### Memo on lattice parameter a, elastic constant C44 and density of crystals with the rock-salt structure

The lattice parameter a, elastic constant C44 and density of 15 crystals with the rock-salt structure are tabulated below. I obtained them from calculations with MACE-MPA-0, carried out in MACE.

```json
[
  {"crystal": "YN", "a (Å)": 4.92, "C44 (GPa)": 127.3, "density (g/cm³)": 5.76},
  {"crystal": "TiC", "a (Å)": 4.33, "C44 (GPa)": 179.2, "density (g/cm³)": 4.89},
  {"crystal": "AsS", "a (Å)": 5.35, "C44 (GPa)": 3.6, "density (g/cm³)": 4.64},
  {"crystal": "LaO", "a (Å)": 5.10, "C44 (GPa)": 56.0, "density (g/cm³)": 7.76},
  {"crystal": "InS", "a (Å)": 5.65, "C44 (GPa)": 12.5, "density (g/cm³)": 5.40},
  {"crystal": "TiAs", "a (Å)": 5.14, "C44 (GPa)": 43.7, "density (g/cm³)": 6.02},
  {"crystal": "GeO", "a (Å)": 4.79, "C44 (GPa)": 23.8, "density (g/cm³)": 5.37},
  {"crystal": "LuS", "a (Å)": 5.40, "C44 (GPa)": 26.0, "density (g/cm³)": 8.72},
  {"crystal": "VN", "a (Å)": 4.07, "C44 (GPa)": 66.6, "density (g/cm³)": 6.40},
  {"crystal": "CuO", "a (Å)": 4.23, "C44 (GPa)": 48.5, "density (g/cm³)": 7.00},
  {"crystal": "MgS", "a (Å)": 5.21, "C44 (GPa)": 54.4, "density (g/cm³)": 2.64},
  {"crystal": "LaN", "a (Å)": 5.30, "C44 (GPa)": 68.6, "density (g/cm³)": 6.82},
  {"crystal": "GaTe", "a (Å)": 5.92, "C44 (GPa)": 19.2, "density (g/cm³)": 6.31},
  {"crystal": "TaSi", "a (Å)": 5.07, "C44 (GPa)": 52.5, "density (g/cm³)": 10.63},
  {"crystal": "NbN", "a (Å)": 4.45, "C44 (GPa)": 17.1, "density (g/cm³)": 8.06}
]
```

Density and lattice parameter a do not appear to be related in any obvious way here. A close match in density does not mean a close match in lattice parameter a. VN (6.40 g/cm³) and GaTe (6.31 g/cm³) show this, with lattice parameters a of 4.07 Å and 5.92 Å.